**Computed substitution energy, maximum gap near the Fermi level and maximum atomic spin moment of phosphorus-doped crystals**

The table lists substitution energy, maximum gap near the Fermi level and maximum atomic spin moment for 15 phosphorus-doped crystals, all calculated with PBE in the unnamed code.

```json
[
  {"crystal": "Ba3SrH6Se12N2", "crystal structure": "P-6", "defect": "P-doped, cell of 24 atoms", "substitution energy (eV)": 0.630, "max. gap near the Fermi level (eV)": 0.29, "max. spin moment of an atom (μB)": 0.145},
  {"crystal": "MnCd2S3", "crystal structure": "P3m1", "defect": "P-doped, cell of 24 atoms", "substitution energy (eV)": 1.755, "max. gap near the Fermi level (eV)": 0.47, "max. spin moment of an atom (μB)": 4.070},
  {"crystal": "TiSiC2", "crystal structure": "Cm", "defect": "P-doped, cell of 40 atoms", "substitution energy (eV)": 1.298, "max. gap near the Fermi level (eV)": 0.62, "max. spin moment of an atom (μB)": 0.101},
  {"crystal": "MgZnCd2S2O2", "crystal structure": "Amm2", "defect": "P-doped, cell of 32 atoms", "substitution energy (eV)": 2.477, "max. gap near the Fermi level (eV)": 0.67, "max. spin moment of an atom (μB)": 0.220},
  {"crystal": "PtSn2Se2S4", "crystal structure": "–", "defect": "P-doped, sheet, cell of 27 atoms", "substitution energy (eV)": 1.175, "max. gap near the Fermi level (eV)": 0.80, "max. spin moment of an atom (μB)": 0.268},
  {"crystal": "V2Cd2O7", "crystal structure": "C2/m", "defect": "P-doped, cell of 33 atoms", "substitution energy (eV)": 5.959, "max. gap near the Fermi level (eV)": 0.97, "max. spin moment of an atom (μB)": 0.334},
  {"crystal": "SnSiO4", "crystal structure": "C222_1", "defect": "P-doped, cell of 24 atoms", "substitution energy (eV)": 4.466, "max. gap near the Fermi level (eV)": 1.26, "max. spin moment of an atom (μB)": 0.371},
  {"crystal": "ZrHfSi2O8", "crystal structure": "I-4", "defect": "P-doped, cell of 24 atoms", "substitution energy (eV)": 7.904, "max. gap near the Fermi level (eV)": 1.32, "max. spin moment of an atom (μB)": 0.268},
  {"crystal": "TiSi2O6", "crystal structure": "C2", "defect": "P-doped, cell of 36 atoms", "substitution energy (eV)": 5.991, "max. gap near the Fermi level (eV)": 1.36, "max. spin moment of an atom (μB)": 0.334},
  {"crystal": "Al2S3", "crystal structure": "P6_1", "defect": "P-doped, cell of 30 atoms", "substitution energy (eV)": 2.482, "max. gap near the Fermi level (eV)": 1.69, "max. spin moment of an atom (μB)": 0.314},
  {"crystal": "ScAlO3", "crystal structure": "R32", "defect": "P-doped, cell of 40 atoms", "substitution energy (eV)": 8.998, "max. gap near the Fermi level (eV)": 1.74, "max. spin moment of an atom (μB)": 0.312},
  {"crystal": "HfSiO4", "crystal structure": "I4_1/amd", "defect": "P-doped, cell of 36 atoms", "substitution energy (eV)": 8.384, "max. gap near the Fermi level (eV)": 2.26, "max. spin moment of an atom (μB)": 0.277},
  {"crystal": "La2O3", "crystal structure": "P-3m1", "defect": "P-doped, cell of 30 atoms", "substitution energy (eV)": 7.190, "max. gap near the Fermi level (eV)": 2.40, "max. spin moment of an atom (μB)": 0.420},
  {"crystal": "Al2O3", "crystal structure": "R-3c", "defect": "P-doped, cell of 40 atoms", "substitution energy (eV)": 9.815, "max. gap near the Fermi level (eV)": 2.52, "max. spin moment of an atom (μB)": 0.295},
  {"crystal": "MgO", "crystal structure": "I4/mmm", "defect": "P-doped, +0.8% biaxial strain in the (001) plane, cell of 54 atoms", "substitution energy (eV)": 9.271, "max. gap near the Fermi level (eV)": 2.59, "max. spin moment of an atom (μB)": 0.314}
]
```

At the top of the range in substitution energy stood P-doped Al2O3 with 9.815 eV, and at the bottom P-doped Ba3SrH6Se12N2 with 0.630 eV. A tendency showed between maximum gap near the Fermi level and substitution energy: the two mostly rose together. Against this tendency, P-doped PtSn2Se2S4 had a larger maximum gap near the Fermi level than P-doped MnCd2S3 (0.80 eV and 0.47 eV) but a lower substitution energy (1.175 eV and 1.755 eV). P-doped Al2S3 and P-doped V2Cd2O7 were a further exception: P-doped Al2S3 had the larger maximum gap near the Fermi level (1.69 eV against 0.97 eV), yet its substitution energy was lower than that of P-doped V2Cd2O7 (2.482 eV against 5.959 eV). Only neutral defects were considered. Their energies assume exchange of atoms with the pure elements.